Computed density, elastic constant C33, maximum zone-centre phonon frequency without LO shift and minimum optical phonon frequency of selected crystals of space group I-4 that contain tellurium

Below are the density, elastic constant C33, maximum zone-centre phonon frequency without LO shift and minimum optical phonon frequency of 8 crystals of space group I-4 that contain tellurium. None of these values is measured: each was calculated with SevenNet-l3i5, using SevenNet.

```
crystal,density (g/cm³),C33 (GPa),"max. phonon at Γ, no LO shift (cm⁻¹)",min. optical phonon at Γ (cm⁻¹)
ZnHg4Te4Se,7.1,47.1,162.3,22
Sc2CdTe4,4.5,28.2,230.7,39
AlTlCdTe4,5.7,32.9,287.7,43
AlInCu2Te4,5.5,60.3,279.5,53
MgHg4Te4Se,6.7,45.2,229.9,19
ScAlCdTe4,4.7,31.1,299.2,44
CdHg4Te4Se,7.0,44.3,144.6,19
AlGaCdTe4,5.0,41.9,303.5,48
```

If the crystals are compared in pairs, the one with the higher elastic constant C33 usually also has the higher density. AlInCu2Te4 and CdHg4Te4Se go against this tendency. The elastic constant C33 is higher for AlInCu2Te4 (60.3 GPa) than for CdHg4Te4Se (44.3 GPa), whereas the density of AlInCu2Te4, 5.5 g/cm³, is lower than that of CdHg4Te4Se, 7.0 g/cm³. Of the crystals in the table, 5 contain cadmium. Their mean elastic constant C33 is 35.7 GPa, whereas that of the rest is 50.9 GPa. These results do not show whether each crystal can be made, and a number of them are purely hypothetical.